**A table of densities of states near the Fermi level for crystals that contain silicon**

The following table collects densities of states near the Fermi level for 14 crystals that contain silicon. These are calculated values, obtained with LDA using GPAW. Before these calculations, the structures had been relaxed with another method, r2SCAN. We should keep in mind that the mean atomic mass is taken from the formula. It is not a calculated result.

| crystal | structure | mean atomic mass (u) | DOS within 0.2 eV of the Fermi level (states/eV per atom) |
|---|---|---|---|
| HfTiW2Si4 | Pm | 88.3 | 0.63 |
| CoPt2RuSi4 | Pm | 82.8 | 0.30 |
| CoNiPtSi3 | Pmm2 | 66.2 | 0.55 |
| HfTiNb2Si4 | Pm | 65.6 | 0.50 |
| Co2NiPtSi4 | Pm | 60.5 | 0.25 |
| WSiC2 | Pmc2_1 | 59.0 | 0.31 |
| ZrTiPd2Si4 | Pm | 58.0 | 0.43 |
| SiSnP2 | I-42d | 52.2 | 0.14 |
| TiNiSiGe | Pmn2_1 | 51.8 | 0.33 |
| Ti3MoSi2 | Fmm2 | 49.3 | 0.79 |
| Co2Si | P6_3/mmc | 48.7 | 0.91 |
| TiNiSi | P-62m | 44.9 | 0.66 |
| Co2NiSi6 | P-3m1 | 38.3 | 0.22 |
| Si2GeSnN4 | I-4 | 37.9 | 0.15 |

For these crystals the density of states near the Fermi level does not follow the mean atomic mass in any clear way. Among the crystals in the table, Co2Si has the highest density of states near the Fermi level (0.91 states/eV per atom), and SiSnP2 has the lowest density of states near the Fermi level (0.14 states/eV per atom).